Below you find the formation energy, density and mean nearest-neighbour distance of 7 crystals that contain boron. None of these values were measured. They were calculated with PET-OMat-S in UPET. One column is different from the others. The mean atomic mass comes from the formula, not from the calculations.

| crystal | structure | formation energy (eV/atom) | mean atomic mass (u) | density (g/cm³) | mean nearest-neighbour distance (Å) |
|---|---|---|---|---|---|
| Sc2GaBN4 | Imm2 | −0.600 | 28 | 4.5 | 1.8155 |
| Sc2In2BN5 | R3m | −0.297 | 40 | 6.1 | 2.1862 |
| Al2MoB2 | Imm2 | 0.040 | 34 | 4.5 | 2.0310 |
| In3BAs4 | Pm | 0.013 | 82 | 5.4 | 2.3906 |
| AlB2N3 | P3m1 | −0.970 | 15 | 3.3 | 1.6053 |
| FeCoB2 | P2_1/m | −0.361 | 34 | 7.2 | 1.9611 |
| AlInBN3 | P3m1 | −0.376 | 32 | 5.0 | 1.7741 |

- Now compare the formation energy with the mean nearest-neighbour distance. Crystals with a higher formation energy mostly have a larger mean nearest-neighbour distance as well. This is a tendency, not a strict rule.
- Not every crystal follows this trend. Compare Al2MoB2 with Sc2In2BN5. Al2MoB2 has the higher formation energy of the two, 0.040 eV/atom against −0.297 eV/atom. Yet its mean nearest-neighbour distance is smaller, 2.0310 Å against 2.1862 Å.
- The formation energy is highest for Al2MoB2. Its value is 0.040 eV/atom. The formation energy is lowest for AlB2N3. Its value is −0.970 eV/atom.